Data for crystals of space group Pm that contain sulfur: calculated band gaps

This table collects calculated band gaps for 11 crystals of space group Pm that contain sulfur. The method throughout is PBE, and the program is CP2K. All structures were first relaxed with PBEsol. Only then were the listed properties calculated, with a different method. The mean atomic mass needs no calculation of this kind, since it is fixed by the formula of each crystal.

| crystal | band gap (eV) | mean atomic mass (u) |
|---|---|---|
| Fe2SeS3 | 0.75 | 48 |
| Fe2Se3S | 0.50 | 63 |
| TaVS5 | 0.00 | 56 |
| Sn2Pb6Te2Se5S | 0.23 | 135 |
| AlAgS2 | 0.00 | 50 |
| Cu4BiAs2PS4 | 0.00 | 64 |
| Cu4BiAs3S4 | 0.00 | 68 |
| Rb2Se2SN2O3 | 1.08 | 44 |
| CrCuSO | 0.72 | 41 |
| Sn4Te2Se3S3 | 0.00 | 89 |
| Mg4Se3S | 2.76 | 46 |

Averaged over the 6 crystals that contain selenium, the band gap is 0.89 eV, compared with 0.14 eV for the rest. As a rule, crystals with a larger band gap have a lower mean atomic mass, though the tendency is not strict. One exception is Sn2Pb6Te2Se5S. Its band gap is larger than that of TaVS5 (0.23 eV against 0.00 eV), yet its mean atomic mass is higher (135 u against 56 u).

The calculations say nothing about whether each of these crystals can actually be made, and some of them exist only on paper.